The table below lists gap between filled and empty levels and maximum shift of a host atom for 13 point defects in crystals that contain oxygen, calculated with LDA in SIESTA.

| crystal | crystal structure | defect | gap between filled and empty levels (eV) | max. shift of a host atom (Å) |
|---|---|---|---|---|
| K2SnO3 | Pnma | K vacancy, cell of 23 atoms | 0.000 | 0.28 |
| HfSnO4 | Cmmm | Sn vacancy, cell of 23 atoms | 0.000 | 0.59 |
| SnO2 | P4_2/mnm | Sn vacancy, cell of 23 atoms | 0.000 | 0.05 |
| Mg2ZnCdO4 | P3m1 | Zn vacancy, cell of 31 atoms | 0.000 | 0.20 |
| ScTaO4 | Pc | Ta vacancy, cell of 23 atoms | 0.437 | 1.06 |
| Na4SnO3 | Cc | O vacancy (site 2 of 3), cell of 31 atoms | 0.485 | 0.20 |
| WMoO4 | P-6m2 | O interstitial, cell of 25 atoms | 0.499 | 0.65 |
| TiO2 | P6_222 | O vacancy, cell of 26 atoms | 0.691 | 0.42 |
| SiSn3O8 | Cmmm | O vacancy (next to 3 Sn), cell of 23 atoms | 1.408 | 0.26 |
| BiClO | P4/nmm | O vacancy, cell of 23 atoms | 1.458 | 0.23 |
| Li3ClO | Pm-3m | O vacancy, cell of 39 atoms | 1.584 | 0.05 |
| MgZn2O3 | Cmc2_1 | O vacancy (site 3 of 3), cell of 23 atoms | 2.022 | 0.25 |
| SiO2 | P4_2/mnm | O vacancy, cell of 23 atoms | 3.737 | 0.08 |

Knowing the gap between filled and empty levels of a crystal here says little about its maximum shift of a host atom.